### Distance to the site's neighbours, maximum gap near the Fermi level and change in volume per atom for a set of point defects in crystals that contain gallium

The distance to the site's neighbours, maximum gap near the Fermi level and change in volume per atom in the following table were computed in GPAW with PBEsol, for 10 point defects in crystals that contain gallium.

\begin{tabular}{lrrrrr}
\hline
crystal & crystal structure & defect & mean distance to neighbours (Å) & max. gap near the Fermi level (eV) & change in volume (\%) \\
\hline
SrGa2As2 & P2/m & 6.25\% Zn & 2.48 & 0.2 & -0.25 \\
AlGa4As5 & R3m & Sn-doped, cell of 30 atoms & 2.63 & 0.3 & 2.46 \\
AlGa5As6 & P3m1 & Zn-doped, cell of 48 atoms & 2.42 & 0.4 & -0.23 \\
Ga3AlAs4 & I222 & Sn-doped, +0.5\% biaxial strain in the (100) plane, cell of 32 atoms & 2.63 & 0.4 & 1.60 \\
Ga3InP4 & P-43m & 12.5\% Si & 2.43 & 0.5 & 0.99 \\
Ga3As2P & P3m1 & Zn-doped, cell of 24 atoms & 2.40 & 0.6 & -0.57 \\
Al2GaAs3 & P3m1 & 25\% Si & 2.41 & 0.7 & -0.28 \\
AlGaS3 & R-3 & 25\% Si & 2.41 & 1.2 & -0.65 \\
LiGaSe2 & I-42d & Zn-doped, cell of 32 atoms & 2.47 & 1.7 & 0.83 \\
ZnAlGaS4 & I-4 & Bi-doped, cell of 35 atoms & 2.74 & 1.7 & 4.53 \\
\hline
\end{tabular}

There is a general tendency for the change in volume per atom and the distance to the site's neighbours to rise together, though not in every case. Ga3InP4 with 12.5% Si and SrGa2As2 with 6.25% Zn go against this. The change in volume per atom of Ga3InP4 with 12.5% Si is larger (0.99 % against -0.25 %), but its distance to the site's neighbours is smaller than that of SrGa2As2 with 6.25% Zn (2.43 Å against 2.48 Å). The change in volume per atom ranges from -0.65 % for AlGaS3 with 25% Si to 4.53 % for Bi-doped ZnAlGaS4.